Below are the calculated mean nearest-neighbour distance and estimated Vickers hardness of 6 crystals that contain aluminium. All values come from PET-MAD-S 1.6 calculations in UPET.

| crystal | structure | mean nearest-neighbour distance (Å) | estimated Vickers hardness (GPa) |
|---|---|---|---|
| AlGa2AsN2 | C222_1 | 2.038 | 11.5 |
| AlInBAs3 | Cm | 2.251 | 7.0 |
| Al6SbAs3P2 | Cm | 2.435 | 6.0 |
| Al4InSb2P3 | Cm | 2.451 | 5.2 |
| Al3Ga2InSb4P2 | C2 | 2.549 | 4.8 |
| AlGaInSb2P | C222_1 | 2.566 | 4.5 |

The ranking by estimated Vickers hardness is the exact reverse of the ranking by mean nearest-neighbour distance for all crystals in the table.

Calculations of this kind cannot tell whether each of these crystals can be prepared, and some of them exist only on paper.